This table covers distance to the site's neighbours and change in volume per atom for 13 point defects in crystals that contain oxygen. The numbers come from calculations. They were run in UPET with PET-OMat-S.

```
crystal    crystal structure                      defect  mean distance to neighbours (Å)  change in volume (%)
Al2GaInO6                 R3  Ti-doped, cell of 40 atoms                            2.062                -1.358
LiNbO3                   R3c   W-doped, cell of 40 atoms                            1.875                -1.221
GeNi2O4               spinel  Al-doped, cell of 28 atoms                            1.815                -1.012
ZnSnO3                   R-3  Ga-doped, cell of 40 atoms                            2.086                -0.630
WSnO5                     Cm  In-doped, cell of 42 atoms                            2.251                 0.061
InGaZnO4                 R3m  Au-doped, cell of 28 atoms                            2.245                 0.210
Zr3TiO8                P-43m                     6.25% N                            1.882                 0.674
Mg3ZnO4                 Cmmm  Al-doped, cell of 32 atoms                            2.008                 1.134
GeSnO4               P-42_1m  In-doped, cell of 24 atoms                            2.141                 1.225
In2O3                   R-3c  Bi-doped, cell of 40 atoms                            2.357                 1.625
WMoO6                   P4cc  Ta-doped, cell of 32 atoms                            1.957                 1.992
AlBO3                   R-3c  Zn-doped, cell of 40 atoms                            1.809                 3.593
MgZnCdO3                P3m1  In-doped, cell of 24 atoms                            2.221                 3.722
```

Among these crystals, In-doped MgZnCdO3 has the largest change in volume per atom. Ti-doped Al2GaInO6 has the smallest one. Sort the crystals by distance to the site's neighbours. The change in volume per atom then shows no clear order. Al-doped GeNi2O4 and Zn-doped AlBO3 are close in distance to the site's neighbours, with 1.815 Å and 1.809 Å. They differ clearly in change in volume per atom. The values are -1.012 % and 3.593 %.